Crystals that contain silicon: mean nearest-neighbour distance and density from calculation

Using UPET, the mean nearest-neighbour distance and density of the 7 crystals that contain silicon collected in this table were computed with PET-OMat-S. No calculation is involved in the mean atomic mass, which follows from the composition given by the formula.

```
crystal     structure  mean nearest-neighbour distance (Å)  mean atomic mass (u)  density (g/cm³)
Si6C              R3m                               2.1648                  25.8            2.461
TiFe2Si       Heusler                               2.4618                  46.9            6.783
Si3Sn              R3                               2.4352                  50.7            3.553
CoPdSi2        P2_1/m                               2.3267                  55.4            6.859
SiSe2           I-42d                               2.3116                  62.0            3.701
AlRu3W3Si2      P-62m                               2.4721                 104.2           11.978
Re2Si          I4/mmm                               2.5706                 133.5           16.081
```

There is a general tendency for the density to be higher where the mean nearest-neighbour distance is larger. An exception is TiFe2Si: its mean nearest-neighbour distance (2.4618 Å) is larger than that of CoPdSi2 (2.3267 Å), yet its density, 6.783 g/cm³, is lower than that of CoPdSi2 (6.859 g/cm³). The smallest mean nearest-neighbour distance is found for Si6C (2.1648 Å), the largest mean nearest-neighbour distance for Re2Si (2.5706 Å).